### Point defects in crystals that contain tantalum and their calculated maximum shift of a host atom, outward shift of the neighbours, density of states near the Fermi level and defect formation energy

In the table below are the maximum shift of a host atom, outward shift of the neighbours, density of states near the Fermi level and defect formation energy of 8 point defects in crystals that contain tantalum. These values were not taken from elsewhere but calculated by us with optB88-vdW in CP2K.

| crystal | crystal structure | defect | max. shift of a host atom (Å) | mean outward shift of neighbours (Å) | DOS within 0.4 eV of the Fermi level (states/eV per atom) | defect formation energy (eV) |
|---|---|---|---|---|---|---|
| TaWSe3S | P3m1 | Ta vacancy, cell of 23 atoms | 0.1 | 0.0 | 0.245 | 3.479 |
| TaWTeS3 | P3m1 | W-on-S antisite (site 2 of 3), cell of 24 atoms | 0.3 | -0.2 | 0.412 | 4.541 |
| TaMoSe2S2 | P-6m2 | Se vacancy, cell of 23 atoms | 0.1 | -0.1 | 0.478 | 2.926 |
| TaWMoS6 | – | S vacancy (next to 1 Ta and 2 W), sheet, cell of 26 atoms | 0.1 | 0.0 | 0.433 | 3.487 |
| TaSn4S10 | P-3m1 | Sn vacancy (site 2 of 2), cell of 44 atoms | 0.3 | -0.1 | 0.423 | 5.464 |
| HfTaSe4 | P-3m1 | Hf vacancy, cell of 23 atoms | 0.0 | 0.0 | 0.626 | 6.617 |
| Ta2WMoS8 | Pmm2 | Ta vacancy (site 1 of 2), cell of 23 atoms | 0.1 | 0.0 | 0.486 | 6.111 |
| Zr2HfTaSe8 | P2/m | Se vacancy (next to 2 Hf and 1 Zr), cell of 23 atoms | 0.1 | 0.0 | 0.504 | 3.811 |

Among these crystals, the Hf vacancy in HfTaSe4 has the highest density of states near the Fermi level, at 0.626 states/eV per atom, while the Ta vacancy in TaWSe3S has the lowest, at 0.245 states/eV per atom. There is a general tendency for the density of states near the Fermi level to be lower where the maximum shift of a host atom is larger, even if not every crystal follows it. This tendency does not hold everywhere. The Sn vacancy in TaSn4S10 has a larger maximum shift of a host atom than the Ta vacancy in TaWSe3S (0.3 Å against 0.1 Å), yet its density of states near the Fermi level of 0.423 states/eV per atom is higher than the 0.245 states/eV per atom of the Ta vacancy in TaWSe3S. If we group together the 4 crystals that contain tungsten, their mean density of states near the Fermi level comes to 0.394 states/eV per atom, while the other crystals average 0.508 states/eV per atom. Each defect is treated as neutral, and its energy is calculated for atoms exchanged with the pure elements.